## Computed shear modulus and minimum optical phonon frequency for crystals of two elements

For each of 12 crystals of two elements, the table gives the shear modulus and minimum optical phonon frequency, computed with PBEsol using the CP2K code.

```
crystal     structure  shear modulus (GPa)  min. optical phonon at Γ (cm⁻¹)
Ta2S5            C2/m                 15.1                            -88.5
ZnTe         wurtzite                 23.7                             37.1
PtS          P4_2/mmc                 33.6                            105.9
RhRu3           P-6m2                187.0                            131.5
In2Pt    antifluorite                 30.4                            139.9
GaN          wurtzite                105.0                            153.3
PdPt           P4/mmm                 76.1                            154.5
NbGe2          I4/mmm                116.6                            160.6
Ga2Pt    antifluorite                 26.6                            172.4
CoSi            P2_13                126.8                            194.2
TaB2           P6/mmm                216.1                            415.3
VB2            P6/mmm                253.7                            485.5
```

Of all the crystals here, VB2 has the highest shear modulus, at 253.7 GPa, and Ta2S5 the lowest shear modulus, at 15.1 GPa. A higher shear modulus tends to go with a higher minimum optical phonon frequency in this table. The comparison of RhRu3 with Ga2Pt goes against the trend. With 187.0 GPa to 26.6 GPa, RhRu3 has the higher shear modulus, but with 131.5 cm⁻¹ to 172.4 cm⁻¹, its minimum optical phonon frequency is the lower of the two. Those 4 crystals that contain platinum come out at 41.7 GPa for the mean shear modulus, and the remaining crystals at 130.5 GPa.

The phonon frequencies are tabulated below. By convention, imaginary frequencies are given as negative numbers, and any such value indicates that the structure is unstable in this arrangement.